Table of maximum atomic spin moment, change in volume per atom and maximum gap near the Fermi level, point defects in crystals that contain tellurium

Calculated maximum atomic spin moment, change in volume per atom and maximum gap near the Fermi level for 7 point defects in crystals that contain tellurium follow. Method: rVV10, program: unnamed code.

| crystal | crystal structure | defect | max. spin moment of an atom (μB) | change in volume (%) | max. gap near the Fermi level (eV) |
|---|---|---|---|---|---|
| W2Mo2TeSe7 | Cm | Bi-doped, cell of 48 atoms | 0.1 | 0.266 | 0.624 |
| WMo2Te4Se2 | P3m1 | P-doped, cell of 63 atoms | 0.2 | -0.512 | 0.324 |
| GeSb4Te6S | P-3m1 | Ti-doped, cell of 48 atoms | 0.9 | -0.549 | 0.281 |
| WMoTe4 | Cm | Cr-doped, cell of 36 atoms | 1.0 | -0.339 | 0.376 |
| Sb2Te3 | R-3m | Nb-doped, cell of 35 atoms | 1.3 | -0.769 | 0.209 |
| GeBi2Te4 | R-3m | Mo-doped, cell of 28 atoms | 2.3 | -1.777 | 0.217 |
| Bi2Te3 | R-3m | Mn-doped, cell of 35 atoms | 3.9 | -2.126 | 0.222 |

Maximum atomic spin moment is largest for Mn-doped Bi2Te3, at 3.9 μB, and smallest for Bi-doped W2Mo2TeSe7, at 0.1 μB. As a rule, the change in volume per atom is smaller in crystals whose maximum atomic spin moment is larger.

Cr-doped WMoTe4 and P-doped WMo2Te4Se2 go against this tendency. Cr-doped WMoTe4 has the larger maximum atomic spin moment (1.0 μB against 0.2 μB), yet its change in volume per atom is larger: -0.339 % against -0.512 %. For the 3 crystals that contain molybdenum, the mean maximum atomic spin moment comes to 0.4 μB. The other crystals give 2.1 μB.